## Point defects in crystals that contain copper: calculated outward shift of the neighbours, defect formation energy and maximum shift of a host atom

For 8 point defects in crystals that contain copper, the table shows the outward shift of the neighbours, defect formation energy and maximum shift of a host atom. These were obtained from r2SCAN calculations in VASP.

| crystal | crystal structure | defect | mean outward shift of neighbours (Å) | defect formation energy (eV) | max. shift of a host atom (Å) |
|---|---|---|---|---|---|
| NiCu2 | Immm | Ni vacancy, cell of 26 atoms | 0.0 | 1.1 | 0.024 |
| CsCu4S3 | P4/mmm | Cs vacancy, cell of 31 atoms | 0.0 | 2.5 | 0.035 |
| Cu7Ir | P4/mmm | Cu vacancy (site 3 of 4), cell of 31 atoms | 0.0 | 1.5 | 0.035 |
| MgCu2 | cubic Laves | Mg-on-Cu antisite, cell of 24 atoms | 0.0 | 0.9 | 0.078 |
| SrCuSb | P6_3/mmc | Cu-on-Sb antisite, cell of 24 atoms | -0.1 | 3.3 | 0.099 |
| LaCu5 | P6/mmm | Cu vacancy (6-fold site), cell of 35 atoms | 0.0 | 0.7 | 0.176 |
| Mg3CuO4 | Pm-3m | Cu vacancy, cell of 31 atoms | 0.2 | 0.7 | 0.176 |
| YCu5 | P6/mmm | Y vacancy, cell of 35 atoms | 0.0 | 2.0 | 0.215 |

In most cases, a higher defect formation energy goes with a smaller outward shift of the neighbours.

The defect energies assume exchange of atoms with the pure elements. The defects are neutral.